Listed below are 9 point defects in crystals that contain cadmium with their defect formation energy, outward shift of the neighbours and maximum shift of a host atom, as calculated with PBE in SIESTA.

| crystal | crystal structure | defect | defect formation energy (eV) | mean outward shift of neighbours (Å) | max. shift of a host atom (Å) |
|---|---|---|---|---|---|
| Zn2CdO3 | P3m1 | Zn vacancy (site 2 of 2), cell of 23 atoms | 5.760 | 0.20 | 0.2 |
| CdPb5TeS5 | Cm | Pb vacancy (site 5 of 5), cell of 23 atoms | 2.029 | 0.19 | 0.8 |
| CdF2 | – | F vacancy, sheet, cell of 35 atoms | 4.708 | 0.14 | 0.2 |
| CdZnS2 | P3m1 | Zn vacancy, cell of 35 atoms | 3.988 | 0.03 | 0.3 |
| CdS | zinc blende | Cd vacancy, cell of 31 atoms | 4.094 | -0.11 | 0.1 |
| ZnCd3S4 | P3m1 | Cd vacancy (site 2 of 3), cell of 31 atoms | 3.913 | -0.16 | 0.2 |
| Zn2CdSeS2 | P3m1 | S vacancy (next to 1 Cd and 3 Zn), cell of 23 atoms | 3.713 | -0.21 | 1.1 |
| Cd4Te2SeS | P3m1 | Te vacancy (site 1 of 2), cell of 31 atoms | 2.451 | -0.30 | 0.8 |
| Cd4SeS3 | P-43m | Se vacancy, cell of 31 atoms | 2.862 | -0.37 | 0.6 |

The highest defect formation energy was calculated for the Zn vacancy in Zn2CdO3, at 5.760 eV, and the lowest defect formation energy for the Pb vacancy in CdPb5TeS5, at 2.029 eV. Crystals with a larger maximum shift of a host atom tended to have a lower defect formation energy. Not every crystal followed this tendency. The Zn vacancy in Zn2CdO3, with a maximum shift of a host atom of 0.2 Å, had a larger maximum shift of a host atom than the Cd vacancy in CdS (0.1 Å), yet its defect formation energy of 5.760 eV was higher than the 4.094 eV of the Cd vacancy in CdS. A mean defect formation energy of 4.343 eV was found for the 4 crystals that contain zinc, compared with 3.229 eV for the remainder. Only neutral defects were considered, and the energies assumed exchange of atoms with the pure elements.